**Transverse speed of sound, Young's modulus and maximum zone-centre phonon frequency without LO shift of crystals of space group Pmm2**

For 16 crystals of space group Pmm2, transverse speed of sound, Young's modulus and maximum zone-centre phonon frequency without LO shift were calculated with PET-OMat-S, using UPET.

```
crystal     transverse speed of sound (km/s)  Young's modulus (GPa)  max. phonon at Γ, no LO shift (cm⁻¹)
TiTa2NbN4                                4.4                    517                                631.02
FeCoNi2B4                                4.2                    323                                735.07
TaVMo2P4                                 4.0                    304                                413.20
Ti2TaNbSi8                               3.8                    205                                441.28
AlBAsN                                   3.4                    130                                898.91
Co6PdRu                                  3.1                    243                                286.15
MnFeNi5Pt                                3.0                    236                                266.55
AlNi2Cu                                  3.0                    171                                315.68
FeNi2Pd                                  2.9                    202                                258.31
Ga6As4PN                                 2.9                    107                                534.52
Co3Ni2Cu3                                2.8                    188                                277.49
ScZrHf2                                  2.4                    134                                198.59
MnFePdPt                                 2.4                    184                                225.10
AgIrW2                                   2.4                    272                                217.37
MgCuSeS                                  1.7                     30                                341.41
CuAuPdSn                                 1.3                     55                                176.30
```

Where the transverse speed of sound is higher, the maximum zone-centre phonon frequency without LO shift is usually higher too. An exception: FeNi2Pd has a higher transverse speed of sound than MgCuSeS (2.9 km/s against 1.7 km/s), while its maximum zone-centre phonon frequency without LO shift is lower (258.31 cm⁻¹ against 341.41 cm⁻¹). A further exception: Co6PdRu has a higher transverse speed of sound than Ga6As4PN, 3.1 km/s against 2.9 km/s, but its maximum zone-centre phonon frequency without LO shift is lower, 286.15 cm⁻¹ against 534.52 cm⁻¹. Split by whether they contain nitrogen, the crystals give mean maximum zone-centre phonon frequency without LO shift values of 688.15 cm⁻¹ (3 crystals) and 319.42 cm⁻¹ (the rest). Not every crystal here is known to be makeable. Calculations of this kind cannot settle that, and some of these crystals exist only on paper.